**The maximum gap near the Fermi level and maximum atomic spin moment of point defects in crystals that contain oxygen**

Calculations with PBE in GPAW provided the maximum gap near the Fermi level and maximum atomic spin moment of 15 point defects in crystals that contain oxygen, which are listed in the table below. The structures were taken from an earlier relaxation with PBEsol.

```json
[
  {"crystal": "SiO2", "crystal structure": "P3_221", "defect": "N-doped, cell of 27 atoms", "max. gap near the Fermi level (eV)": 4.22, "max. spin moment of an atom (μB)": 0.29},
  {"crystal": "ZrHfO4", "crystal structure": "I4_1/a", "defect": "Ta-doped, cell of 24 atoms", "max. gap near the Fermi level (eV)": 3.93, "max. spin moment of an atom (μB)": 0.62},
  {"crystal": "ZnBe3O4", "crystal structure": "I-42m", "defect": "Zn vacancy, +0.5% biaxial strain in the (001) plane, cell of 31 atoms", "max. gap near the Fermi level (eV)": 3.84, "max. spin moment of an atom (μB)": 0.29},
  {"crystal": "Li8HfO6", "crystal structure": "R-3", "defect": "16.7% N", "max. gap near the Fermi level (eV)": 3.80, "max. spin moment of an atom (μB)": 0.26},
  {"crystal": "Si3Bi4O12", "crystal structure": "I-43d", "defect": "Si vacancy, cell of 37 atoms", "max. gap near the Fermi level (eV)": 3.41, "max. spin moment of an atom (μB)": 0.41},
  {"crystal": "LiBrO4", "crystal structure": "–", "defect": "Se-doped, sheet, cell of 24 atoms", "max. gap near the Fermi level (eV)": 3.32, "max. spin moment of an atom (μB)": 0.14},
  {"crystal": "HfTiO4", "crystal structure": "Pmn2_1", "defect": "Cl-doped, cell of 24 atoms", "max. gap near the Fermi level (eV)": 3.00, "max. spin moment of an atom (μB)": 0.26},
  {"crystal": "Li7TaO6", "crystal structure": "R3", "defect": "16.7% N", "max. gap near the Fermi level (eV)": 2.86, "max. spin moment of an atom (μB)": 0.26},
  {"crystal": "YNbO4", "crystal structure": "C2/c", "defect": "12.5% N", "max. gap near the Fermi level (eV)": 2.17, "max. spin moment of an atom (μB)": 0.25},
  {"crystal": "B2O3", "crystal structure": "P3_121", "defect": "B interstitial, cell of 46 atoms", "max. gap near the Fermi level (eV)": 1.77, "max. spin moment of an atom (μB)": 0.10},
  {"crystal": "InGaZnO4", "crystal structure": "R3m", "defect": "In vacancy, cell of 27 atoms", "max. gap near the Fermi level (eV)": 1.56, "max. spin moment of an atom (μB)": 0.30},
  {"crystal": "Zn2GeO4", "crystal structure": "I-42d", "defect": "Ge vacancy, cell of 27 atoms", "max. gap near the Fermi level (eV)": 1.41, "max. spin moment of an atom (μB)": 0.46},
  {"crystal": "Be4TeO7", "crystal structure": "F-43m", "defect": "Te vacancy, cell of 47 atoms", "max. gap near the Fermi level (eV)": 1.05, "max. spin moment of an atom (μB)": 0.51},
  {"crystal": "BaSrMgTeO6", "crystal structure": "F-43m", "defect": "16.7% N", "max. gap near the Fermi level (eV)": 0.95, "max. spin moment of an atom (μB)": 0.28},
  {"crystal": "Si3GeO8", "crystal structure": "Cmmm", "defect": "P-doped, cell of 24 atoms", "max. gap near the Fermi level (eV)": 0.84, "max. spin moment of an atom (μB)": 0.35}
]
```

The largest maximum gap near the Fermi level in the table belongs to N-doped SiO2 (4.22 eV), the smallest to P-doped Si3GeO8 (0.84 eV). No clear trend connects the maximum atomic spin moment with the maximum gap near the Fermi level among these crystals. Splitting the table by whether the crystals contain hafnium gives a mean maximum gap near the Fermi level of 3.58 eV for those 3 and 2.28 eV for the rest.